## Defect formation energy, gap between filled and empty levels, outward shift of the neighbours and maximum shift of a host atom of point defects in crystals that contain oxygen

6 point defects in crystals that contain oxygen with their defect formation energy, gap between filled and empty levels, outward shift of the neighbours and maximum shift of a host atom, calculated with r2SCAN in VASP.

| crystal | crystal structure | defect | defect formation energy (eV) | gap between filled and empty levels (eV) | mean outward shift of neighbours (Å) | max. shift of a host atom (Å) |
|---|---|---|---|---|---|---|
| ZnGa2O4 | spinel | Ga-on-Zn antisite, cell of 28 atoms | 1.37 | 0.00 | -0.05 | 0.1 |
| KPH2SO3 | Cm | H vacancy, cell of 31 atoms | 2.34 | 0.07 | 0.24 | 0.4 |
| Ba2TiSnO6 | Fm-3m | O vacancy, cell of 39 atoms | 4.50 | 1.95 | -0.04 | 0.3 |
| Ba3HfSn2O9 | P4/mmm | O vacancy (site 4 of 4), cell of 29 atoms | 4.74 | 0.09 | -0.08 | 0.1 |
| MgV2O6 | C2/m | Mg-on-V antisite, cell of 27 atoms | 4.99 | 1.66 | -0.02 | 1.0 |
| SnO2 | I4_1/amd | Sn vacancy, cell of 29 atoms | 12.75 | 0.00 | 0.20 | 0.5 |

No clear link between outward shift of the neighbours and gap between filled and empty levels appears here. Defect energies are for neutral defects, with atoms exchanged with the pure elements.